**Log entry: band gap, density and volume per atom of crystals that contain zinc**

The numbers in this table are calculated, not measured: band gap, density and volume per atom for 8 crystals that contain zinc, from r2SCAN+D3(BJ) runs in GPAW.

```
crystal   structure  band gap (eV)  density (g/cm³)  volume per atom (Å³)
ZnO        wurtzite            1.3            5.798                  11.7
ZnSe       wurtzite            2.0            5.397                  22.2
ZnCdSe2         R3m            1.2            5.541                  25.2
ZnTe       wurtzite            2.0            5.763                  27.8
Zn4TeS3        Amm2            1.3            4.760                  21.2
ZnCd2Se3       P3m1            1.1            5.569                  26.2
ZnSe      rock salt            0.0            6.507                  18.4
ZnS        wurtzite            2.9            4.218                  19.2
```

The volume per atom of ZnTe is largest in the table at 27.8 Å³, while that of ZnO is smallest at 11.7 Å³. Sorting by volume per atom leaves the density column without any clear trend. The density follows from two numbers: mean atomic mass in u divided by volume per atom in Å³, times 1.6605 for g/cm³. The volume per atom climbs steadily down the group: ZnO 11.7 Å³, ZnS 19.2 Å³, ZnSe (wurtzite) 22.2 Å³, ZnTe 27.8 Å³.